Distance to the site's neighbours and change in volume per atom of chlorine-doped crystals

This section reports calculated distance to the site's neighbours and change in volume per atom for 9 chlorine-doped crystals. All values come from PBE+D3(BJ) calculations carried out in the unnamed plane-wave code.

```
crystal    crystal structure                                                              defect  mean distance to neighbours (Å)  change in volume (%)
Zr2TeS3                 P3m1  Cl-doped, +3% biaxial strain in the (0001) plane, cell of 24 atoms                            2.802                  1.72
HfNbSnS6                P3m1                                          Cl-doped, cell of 36 atoms                            2.711                  1.66
Ti2VSe2S4               P3m1                                          Cl-doped, cell of 36 atoms                            2.485                  0.56
Pt4TeSe6S               P3m1                                          Cl-doped, cell of 48 atoms                            2.589                  0.28
W4SeS7                  P3m1                                          Cl-doped, cell of 48 atoms                            2.510                 −0.34
BiSb3Te6                  P1                                          Cl-doped, cell of 30 atoms                            3.183                 −0.50
SiSe2                   Ibam                                          Cl-doped, cell of 36 atoms                            2.337                 −1.04
NbWS4                  P-6m2                                          Cl-doped, cell of 24 atoms                            2.482                 −1.35
VMoS4                  P-6m2                                          Cl-doped, cell of 24 atoms                            2.453                 −1.39
```

- As a rule, though not without exceptions, the crystals with a larger distance to the site's neighbours are also those with a larger change in volume per atom.
- One departure from the trend involves Cl-doped BiSb3Te6 and Cl-doped Ti2VSe2S4. The distance to the site's neighbours is 3.183 Å for Cl-doped BiSb3Te6 and 2.485 Å for Cl-doped Ti2VSe2S4, whereas the change in volume per atom is −0.50 % and 0.56 % respectively, so the change in volume per atom of Cl-doped BiSb3Te6 is smaller despite its larger distance to the site's neighbours.
- Although the distance to the site's neighbours of Cl-doped Ti2VSe2S4 (2.485 Å) is close to that of Cl-doped NbWS4 (2.482 Å), their changes in volume per atom differ markedly: 0.56 % against −1.35 %.
- The 3 crystals that contain tellurium have a mean distance to the site's neighbours of 2.858 Å, against 2.496 Å for the rest.
- Of the crystals listed, Cl-doped BiSb3Te6 has the largest distance to the site's neighbours, at 3.183 Å, and Cl-doped SiSe2 the smallest distance to the site's neighbours, at 2.337 Å.